**Maximum shift of a host atom and outward shift of the neighbours computed for point defects in crystals that contain arsenic**

For 8 point defects in crystals that contain arsenic we compute the maximum shift of a host atom and outward shift of the neighbours with PBEsol, using VASP 6.6.1, and collect the results in the table below.

```
crystal       crystal structure                                                defect  max. shift of a host atom (Å)  mean outward shift of neighbours (Å)
BaNaCeAsO6                F-43m                   Na-on-Ce antisite, cell of 40 atoms                           0.30                                  0.06
Ga8As7N                      R3            Ga vacancy (site 3 of 4), cell of 31 atoms                           0.91                                 -0.28
BaRu2As2                 I4/mmm                   Ru-on-As antisite, cell of 25 atoms                           0.31                                 -0.19
GaInAs2                   P-4m2                   Ga-on-As antisite, cell of 32 atoms                           0.20                                 -0.03
GaInSbAs                   Pmm2                   As-on-Sb antisite, cell of 32 atoms                           0.14                                 -0.13
In4Sb2AsP                   R3m     In-on-Sb antisite (site 1 of 2), cell of 32 atoms                           0.09                                 -0.03
Al3Ga2Sb4As                 R3m           Ga vacancy (next to 4 Sb), cell of 29 atoms                           0.45                                 -0.39
Al2In4Sb3As3                 Cm  Al vacancy (next to 3 As and 1 Sb), cell of 23 atoms                           0.74                                 -0.28
```

The outward shift of the neighbours spans a range from -0.39 Å for the Ga vacancy in Al3Ga2Sb4As to 0.06 Å for the Na-on-Ce antisite in BaNaCeAsO6. As a rule, though not without exception, the crystals with the larger maximum shift of a host atom show the smaller outward shift of the neighbours. The Na-on-Ce antisite in BaNaCeAsO6 and the As-on-Sb antisite in GaInSbAs depart from the trend. With a maximum shift of a host atom of 0.30 Å, the Na-on-Ce antisite in BaNaCeAsO6 exceeds the As-on-Sb antisite in GaInSbAs (0.14 Å), yet the outward shift of the neighbours of the Na-on-Ce antisite in BaNaCeAsO6, 0.06 Å, is larger than that of the As-on-Sb antisite in GaInSbAs, -0.13 Å.